# Maximum atomic spin moments of crystals that contain cobalt

We calculated the maximum atomic spin moments of 14 crystals that contain cobalt with r2SCAN. The calculations used VASP 6.6.1. The table gives the results. Before these calculations, all structures had been relaxed with PBE+U. Mean atomic masses are taken from the formula alone.

| crystal | max. spin moment of an atom (μB) | mean atomic mass (u) |
|---|---|---|
| KCo2O3 (R-3m) | 1.3 | 34.16 |
| K2Co2Si2O7 (P-31m) | 2.7 | 28.02 |
| Co2Ag14O9 (P-3) | 2.7 | 70.88 |
| NaZr2CoF11 (C2/m) | 2.8 | 31.56 |
| LiCoPtF6 (Cc) | 2.8 | 41.66 |
| CoNi11O16 (P-4m2) | 2.9 | 34.30 |
| CoPO4 (Pnma) | 3.1 | 25.65 |
| LiCoF4 (P2_1/c) | 3.2 | 23.64 |
| Cs2KCoF6 (I4/mmm) | 3.2 | 47.78 |
| SrMn4Co3O12 (Im-3) | 3.5 | 33.81 |
| Na4Mn7CoO16 (P2/m) | 3.8 | 28.27 |
| Fe2Co2Ru2O9 (P-3c1) | 3.9 | 38.38 |
| NbFeCo2O6 (P2_1/c) | 4.1 | 36.26 |
| K3MnCo2F9 (P6_3/mmc) | 4.6 | 30.74 |

We find no clear link between maximum atomic spin moment and mean atomic mass in these crystals. The 3 crystals that contain manganese have a mean maximum atomic spin moment of 4.0 μB. The others have a mean of 3.0 μB.